Computed density of states near the Fermi level and work function for films with (110) faces

I calculated the density of states near the Fermi level and work function of 11 films with (110) faces with r2SCAN in VASP, and the table below lists the results. The structures are not relaxed at this level. I took them from a PBEsol relaxation done beforehand.

| crystal | crystal structure | film | DOS within 0.2 eV of the Fermi level (states/eV per atom) | work function (eV) |
|---|---|---|---|---|
| HfTiC2(110) | P4/mmm | 6.7 Å | 0.194 | 4.032 |
| NiSi(110) | Pmmn | 11.0 Å | 0.211 | 4.838 |
| LuH2(110) | fluorite | 3.5 Å | 0.265 | 2.451 |
| LiBeCuIr(110) | F-43m | 9.8 Å | 0.306 | 3.692 |
| MnFeNiPd(110) | P4mm | 3.8 Å | 0.736 | 4.473 |
| Co2Ni(110) | I4/mmm | 3.4 Å | 0.799 | 4.630 |
| NiCu(110) | C2/m | 4.7 Å | 0.809 | 4.237 |
| CoNi(110) | P4/mmm | 5.1 Å | 0.923 | 4.625 |
| Ti2Al3Co(110) | P4mm | 6.1 Å | 0.961 | 4.158 |
| TiAg(110) | P4/nmm | 6.1 Å | 1.169 | 4.066 |
| Ni(110) | fcc | 12.2 Å | 1.210 | 4.339 |

In these crystals the density of states near the Fermi level and the work function look unrelated.